**Volume per atom and density computed for crystals that contain sulfur**

For 11 crystals that contain sulfur, the table reports the volume per atom and density, computed at the PBE level in VASP 6.6.1.

| crystal | structure | volume per atom (Å³) | density (g/cm³) |
|---|---|---|---|
| Tl3S2 | P-3m1 | 30.0 | 7.489 |
| Sb3S | Cu3Au type | 24.6 | 6.713 |
| ZrS2 | P4_2/mnm | 23.4 | 3.667 |
| Zr3S2 | Cmc2_1 | 20.4 | 5.486 |
| CaPtS3 | R-3c | 19.5 | 5.646 |
| CuAuS3 | cubic perovskite | 18.9 | 6.261 |
| BeS4 | P4/mmm | 17.1 | 2.661 |
| W2S3 | P-3m1 | 16.0 | 9.604 |
| BeS2 | fluorite | 15.3 | 2.646 |
| RuS2 | P6/mmm | 14.5 | 6.297 |
| Ru2S | R-3m | 14.4 | 9.009 |

These data do not suggest a clear dependence of the volume per atom on the density. The density of a crystal is obtained by dividing its mean atomic mass by its volume per atom. If the mass is given in u and the volume in Å³, the quotient is multiplied by 1.6605 to give g/cm³. The volume per atom ranges from 14.4 Å³ for Ru2S to 30.0 Å³ for Tl3S2.

With PBE, calculated volumes are usually a little larger than measured, and the densities correspondingly a little too low.